## Calculated band gap and lattice parameter a of crystals with the wurtzite structure

The table lists the band gap and lattice parameter a of 10 crystals with the wurtzite structure, calculated with SCAN in VASP.

| crystal | band gap (eV) | a (Å) |
|---|---|---|
| InSb | 0.0 | 4.598 |
| MgTe | 3.1 | 4.566 |
| GeSn | 0.0 | 4.321 |
| GaSb | 0.0 | 4.306 |
| ZnTe | 1.7 | 4.296 |
| InAs | 0.0 | 4.294 |
| AlP | 2.3 | 3.855 |
| SnC | 1.0 | 3.571 |
| InN | 0.0 | 3.544 |
| VN | 0.0 | 2.978 |

The lattice parameter a ranges from 2.978 Å for VN to 4.598 Å for InSb. The lattice parameter a does not follow the band gap in any recognisable way within this table.